Computed maximum atomic spin moment and gap between filled and empty levels of vanadium-doped crystals

Below are the maximum atomic spin moment and gap between filled and empty levels of 7 vanadium-doped crystals. All values were calculated with PBE using CP2K. The crystal structures had been relaxed with PBEsol before these calculations.

| crystal | crystal structure | defect | max. spin moment of an atom (μB) | gap between filled and empty levels (eV) |
|---|---|---|---|---|
| ZrTiPb2O6 | I4mm | V-doped, cell of 40 atoms | 1.0 | 0.79 |
| Ge2Se3S | C2 | V-doped, cell of 36 atoms | 1.1 | 0.67 |
| Zr2HfTiO8 | P-42m | V-doped, cell of 24 atoms | 1.1 | 0.64 |
| HfTi3O8 | P2/m | V-doped, cell of 24 atoms | 1.1 | 0.33 |
| HfTiO4 | I-4m2 | V-doped, cell of 30 atoms | 0.9 | 0.11 |
| BaTiO3 | Amm2 | V-doped, cell of 30 atoms | 0.9 | 0.03 |
| MgZnW2O8 | P2 | V-doped, cell of 24 atoms | 0.2 | 0.00 |

As a rule, a larger gap between filled and empty levels goes with a larger maximum atomic spin moment in this table, though not in every case. Against the tendency, V-doped ZrTiPb2O6 has a larger gap between filled and empty levels than V-doped Zr2HfTiO8 (0.79 eV against 0.64 eV) and still a maximum atomic spin moment that is smaller, 1.0 μB against 1.1 μB. Of all entries, V-doped ZrTiPb2O6 has the largest gap between filled and empty levels, at 0.79 eV, and V-doped MgZnW2O8 the smallest, at 0.00 eV.